**The maximum zone-centre phonon frequency without LO shift and lattice parameter a of crystals of space group Pnnm**

This table holds calculated values, not measured ones: the maximum zone-centre phonon frequency without LO shift and lattice parameter a of 11 crystals of space group Pnnm, obtained with MACE-MPA-0 in MACE. I did not calculate the mean atomic mass. It comes directly from the chemical formula.

| crystal | max. phonon at Γ, no LO shift (cm⁻¹) | a (Å) | mean atomic mass (u) |
|---|---|---|---|
| FeSe2 | 239 | 4.791 | 71.26 |
| CuPdSn2 | 207 | 5.289 | 101.85 |
| FeP2 | 414 | 4.954 | 39.26 |
| CoPdSn2 | 202 | 5.501 | 100.69 |
| Mg3B2Se6 | 678 | 5.979 | 51.67 |
| CuAuSn2 | 189 | 5.316 | 124.48 |
| FeTe2 | 253 | 5.233 | 103.68 |
| CoNiSn2 | 225 | 5.168 | 88.76 |
| RuSb2 | 229 | 6.041 | 114.86 |
| RuAs2 | 262 | 5.484 | 83.64 |
| MgGe2B2 | 604 | 5.815 | 38.24 |

On the whole, the maximum zone-centre phonon frequency without LO shift is lower where the mean atomic mass is higher, though not in every case. The tendency does not hold for FeTe2 and CoNiSn2. The mean atomic mass of FeTe2 is 103.68 u and that of CoNiSn2 is 88.76 u, but the maximum zone-centre phonon frequency without LO shift of FeTe2, 253 cm⁻¹, is higher than the 225 cm⁻¹ of CoNiSn2. The same kind of exception occurs with RuSb2 and CoPdSn2. Although RuSb2 has a higher mean atomic mass (114.86 u, versus 100.69 u for CoPdSn2), its maximum zone-centre phonon frequency without LO shift is higher, namely 229 cm⁻¹ versus 202 cm⁻¹. The highest maximum zone-centre phonon frequency without LO shift in the table belongs to Mg3B2Se6, at 678 cm⁻¹, and the lowest to CuAuSn2, at 189 cm⁻¹. Of the crystals in the table, 4 contain tin. Their mean maximum zone-centre phonon frequency without LO shift is 206 cm⁻¹, while the others average 383 cm⁻¹.